**Electron affinity and ionisation energy of films with (100) faces**

SIESTA calculations with PBE give the electron affinity and ionisation energy listed here for 7 films with (100) faces. All geometries come from an earlier relaxation with LDA.

```
crystal	crystal structure	film	electron affinity (eV)	ionisation energy (eV)
HfTiO4(100)	P-42_1m	9.3 Å	4.273	7.32
Ga2O3(100)	C2/m	17.7 Å	4.524	6.91
SiPbO4(100)	Pmn2_1	7.5 Å	6.267	6.28
In5SbAs2P2(100)	I-4m2	6.4 Å	4.444	4.55
SnPb4Se5(100)	I4/mmm	8.5 Å	3.534	4.32
Mg3Zn2O5(100)	C2/m	4.3 Å	3.795	3.84
Sc3AlIn2N6(100)	C2/m	14.1 Å	3.493	3.62
```

Of all crystals here, SiPbO4(100) has the largest electron affinity and Sc3AlIn2N6(100) the smallest. The electron affinity and the ionisation energy tend to rise together: a larger electron affinity mostly comes with a higher ionisation energy.

An exception: SiPbO4(100) has a larger electron affinity than HfTiO4(100) (6.267 eV against 4.273 eV), while its ionisation energy is lower (6.28 eV against 7.32 eV). Ga2O3(100) and In5SbAs2P2(100) match in electron affinity (4.524 eV against 4.444 eV) but not in ionisation energy (6.91 eV against 4.55 eV).